The table below lists minimum direct gap and formation energy for 12 crystals of three elements, calculated with PBEsol in VASP. Unlike the other columns, the mean atomic mass is taken from the formula rather than calculated.

| crystal | minimum direct gap (eV) | formation energy (eV/atom) | mean atomic mass (u) |
|---|---|---|---|
| Si3GeO8 (Fmm2) | 4.8 | -2.55 | 23.74 |
| Ca2Ta2O7 (Fd-3m) | 2.4 | -3.13 | 50.37 |
| Mg8Te7Se (Pmm2) | 2.1 | -0.86 | 72.91 |
| NaInS2 (Pna2_1) | 2.1 | -0.86 | 50.48 |
| Mg5PbS6 (P3m1) | 1.7 | -1.21 | 43.42 |
| Bi2SO2 (I4/mmm) | 1.6 | -1.05 | 96.40 |
| MgPbSe2 (R3m) | 1.6 | -0.71 | 97.36 |
| Al3InP4 (P-4m2) | 1.5 | -0.47 | 39.96 |
| ScCuSe2 (I-42d) | 1.3 | -0.94 | 66.61 |
| Al3InSb4 (I-42m) | 1.0 | -0.10 | 85.35 |
| Zn3CdSe4 (P-4m2) | 0.9 | -0.63 | 78.05 |
| Ag3SiP7 (P2_1/m) | 0.4 | -0.07 | 51.68 |

The minimum direct gap is largest for Si3GeO8, with 4.8 eV, and smallest for Ag3SiP7, with 0.4 eV. In most pairs of crystals, the one with the higher formation energy has the smaller minimum direct gap.

For Mg8Te7Se and Bi2SO2 the order is different: Mg8Te7Se has the higher formation energy (-0.86 eV/atom versus -1.05 eV/atom), while its minimum direct gap (2.1 eV) is larger than that of Bi2SO2 (1.6 eV). The 3 crystals that contain oxygen have a mean minimum direct gap of 2.9 eV, the others one of 1.4 eV.